**Table of bulk modulus and elastic constant C44 for crystals of the Cu3Au type**

For 14 crystals of the Cu3Au type, the table gives the bulk modulus and elastic constant C44 as we calculate them with PET-OMAD-S, using UPET.

| crystal | bulk modulus (GPa) | C44 (GPa) |
|---|---|---|
| LiGa3 | 65 | 13.98 |
| MgAu3 | 129 | 34.17 |
| Ti3Hg | 120 | 56.18 |
| LuAl3 | 64 | 60.03 |
| HgPd3 | 159 | 63.61 |
| TaZn3 | 127 | 89.30 |
| ZrPd3 | 178 | 99.44 |
| ZrPt3 | 219 | 123.12 |
| NiW3 | 229 | 137.34 |
| TiRh3 | 233 | 172.63 |
| TaRh3 | 268 | 185.85 |
| TaCo3 | 250 | 191.75 |
| VRh3 | 267 | 201.35 |
| TaIr3 | 323 | 249.28 |

The bulk modulus is highest for TaIr3, at 323 GPa, and lowest for LuAl3, at 64 GPa. As a tendency, the table pairs a higher bulk modulus with a higher elastic constant C44. The tendency does not hold for MgAu3 and LuAl3. Although MgAu3 has the higher bulk modulus of the two, 129 GPa against 64 GPa, its elastic constant C44 of 34.17 GPa is lower than the 60.03 GPa of LuAl3. The series TaCo3 250 GPa, TaRh3 268 GPa, TaIr3 323 GPa replaces one element by the next one down the group, and each step raises the bulk modulus.